Point defects in crystals that contain arsenic: change in volume per atom and distance to the site's neighbours

We used UPET with PET-MAD-S 1.6 to calculate the change in volume per atom and distance to the site's neighbours of 13 point defects in crystals that contain arsenic. The table shows the values.

| crystal | crystal structure | defect | change in volume (%) | mean distance to neighbours (Å) |
|---|---|---|---|---|
| In3SbAs2 | Cm | Si-doped, cell of 24 atoms | -1.76 | 2.4906 |
| AlInSbAs | Pmm2 | Si-doped, cell of 32 atoms | -0.27 | 2.5192 |
| Nb2AsC | P6_3/mmc | N-doped, cell of 32 atoms | -0.13 | 2.2458 |
| Ga8Sb3As2P3 | Pm | Sn-doped, cell of 32 atoms | -0.11 | 2.5745 |
| GaInAsP | Pm | Ge-doped, cell of 24 atoms | 0.13 | 2.5231 |
| LaAs | rock salt | Sr-doped, cell of 54 atoms | 0.24 | 3.1519 |
| NbSiAs | P4/nmm | Ge-doped, cell of 24 atoms | 0.59 | 2.6069 |
| In2Pt8As | P4/mmm | Pb-doped, cell of 44 atoms | 0.64 | 2.8888 |
| Ga3In3SbAs5 | Pm | Mg-doped, cell of 24 atoms | 0.99 | 2.5791 |
| Ga6AsP5 | P3m1 | Se-doped, cell of 36 atoms | 1.03 | 2.5462 |
| InAs | Cmc2_1 | 6.25% Te, +1.2% biaxial strain in the (11-20) plane | 1.11 | 2.8864 |
| WMoAs2P2 | Cm | 12.5% Te | 2.12 | 2.6552 |
| Al2In2As3P | Pm | 25% Pb | 2.19 | 2.7239 |

The change in volume per atom is largest for Al2In2As3P with 25% Pb and smallest for Si-doped In3SbAs2. In general, a larger distance to the site's neighbours goes with a larger change in volume per atom, with some exceptions. Compare Sr-doped LaAs and Se-doped Ga6AsP5. The distance to the site's neighbours is 3.1519 Å for Sr-doped LaAs and 2.5462 Å for Se-doped Ga6AsP5. The change in volume per atom of Sr-doped LaAs, 0.24 %, is nevertheless smaller than that of Se-doped Ga6AsP5, 1.03 %. Si-doped In3SbAs2 and Ge-doped GaInAsP have nearly the same distance to the site's neighbours, 2.4906 Å and 2.5231 Å. Their changes in volume per atom differ clearly, -1.76 % against 0.13 %.